### How crystals of three elements compare in density of states near the Fermi level and maximum atomic spin moment

For 12 crystals of three elements, we calculate the density of states near the Fermi level and maximum atomic spin moment with SCAN, running the calculations in VASP 6.6.1, and collect the results in the table below. Before these calculations, PBEsol relaxes the crystal structures. We take the mean atomic mass straight from each formula rather than from the calculations.

| crystal | structure | DOS within 0.2 eV of the Fermi level (states/eV per atom) | max. spin moment of an atom (μB) | mean atomic mass (u) |
|---|---|---|---|---|
| MnCo2Ge | Heusler | 0.32 | 3.2 | 61.4 |
| FePdB2 | I-4m2 | 0.32 | 1.4 | 46.0 |
| NbVO4 | Cmmm | 0.38 | 1.6 | 34.6 |
| Mn3WSb4 | P2/m | 0.45 | 3.5 | 104.5 |
| MnNi2Si | Heusler | 0.51 | 3.6 | 50.1 |
| Mn2ZnAl | P4/mmm | 0.54 | 3.0 | 50.6 |
| Fe2PdPt | Pmmm | 0.60 | 3.2 | 103.3 |
| Co2Ni3Cu3 | P4mm | 0.69 | 1.9 | 60.6 |
| TiCo4Mo | F-43m | 0.71 | 1.5 | 63.3 |
| LaNi4Cu | P-6m2 | 0.72 | 0.3 | 72.9 |
| CoNiRu | I4mm | 0.97 | 1.8 | 72.9 |
| SmNiO3 | cubic perovskite | 1.33 | 5.1 | 51.4 |

Between LaNi4Cu, at 0.3 μB, and SmNiO3, at 5.1 μB, lie the maximum atomic spin moments of all the other crystals. The maximum atomic spin moment and the mean atomic mass show no clear relation in this table. The mean maximum atomic spin moment reaches 3.3 μB in the 4 crystals that contain manganese and 2.1 μB in the remaining crystals.